# Distance to the site's neighbours and substitution energy: values for point defects in crystals that contain aluminium

For each of 8 point defects in crystals that contain aluminium, the table records the distance to the site's neighbours and substitution energy as calculated with r2SCAN in the unnamed code.

```
crystal   crystal structure                      defect  mean distance to neighbours (Å)  substitution energy (eV)
YAl2            cubic Laves  Lu-doped, cell of 24 atoms                           3.2741                      0.17
Al5Mo                P6_322   V-doped, cell of 36 atoms                           2.7588                      0.49
Al4NiRu3              Im-3m  Pt-doped, cell of 32 atoms                           2.6089                     -1.08
La2Al7Cu               P4mm  Ag-doped, cell of 40 atoms                           2.5932                      0.21
AlRu              CsCl type  Re-doped, cell of 32 atoms                           2.5703                      0.85
Ti3AlC                Pm-3m   B-doped, cell of 35 atoms                           2.1235                      1.16
LaAlO3                 R-3c  Pd-doped, cell of 40 atoms                           2.0522                      8.77
Al3GaO6                  Cm   N-doped, cell of 40 atoms                           2.0047                      5.71
```

On the whole, the distance to the site's neighbours is smaller where the substitution energy is higher. One exception is Lu-doped YAl2: its substitution energy of 0.17 eV is higher than the -1.08 eV of Pt-doped Al4NiRu3, but its distance to the site's neighbours, 3.2741 Å, is larger than that of Pt-doped Al4NiRu3, 2.6089 Å. At one end of the range stands Lu-doped YAl2, with a distance to the site's neighbours of 3.2741 Å. At the other stands N-doped Al3GaO6, with 2.0047 Å. The defects are neutral, and their energies are for atoms exchanged with the pure elements.